Results for crystals that contain lithium: minimum direct gap, effective hole mass and effective electron mass

We calculated minimum direct gap, effective hole mass and effective electron mass for 8 crystals that contain lithium. All values come from LDA (VWN) calculations carried out in FLEUR. The crystal structures used here had been relaxed beforehand with PBEsol.

\begin{tabular}{lrrrr}
\hline
crystal & structure & minimum direct gap (eV) & hole mass (mₑ) & electron mass (mₑ) \\
\hline
BaLiAs & P-6m2 & 0.495 & 0.13 & 0.118 \\
LiBC & P6\_3/mmc & 1.324 & 0.62 & 0.178 \\
CaLiH3 & cubic perovskite & 2.059 & 0.24 & 0.456 \\
Li2Te & antifluorite & 3.099 & 0.45 & 0.351 \\
Li3Bi & Fm-3m & 1.119 & 0.22 & 0.356 \\
LiInC & P6\_3/mmc & 0.355 & 0.11 & 0.058 \\
SrLi4Se2I2 & P4/mmm & 1.923 & 0.65 & 0.549 \\
LiBeP & P4/nmm & 1.543 & 0.35 & 0.321 \\
\hline
\end{tabular}

As a rule, though not without exceptions, the minimum direct gap is larger for crystals whose effective electron mass is larger. The comparison of Li3Bi with LiBeP runs against the tendency: the effective electron mass of Li3Bi is larger (0.356 mₑ against 0.321 mₑ), whereas its minimum direct gap is smaller (1.119 eV against 1.543 eV).

The comparison of SrLi4Se2I2 with Li2Te also runs against the tendency. The effective electron mass of SrLi4Se2I2 is larger (0.549 mₑ versus 0.351 mₑ), but its minimum direct gap is smaller (1.923 eV versus 3.099 eV). Of all the entries, Li2Te reaches the largest minimum direct gap and LiInC the smallest, with 3.099 eV and 0.355 eV respectively.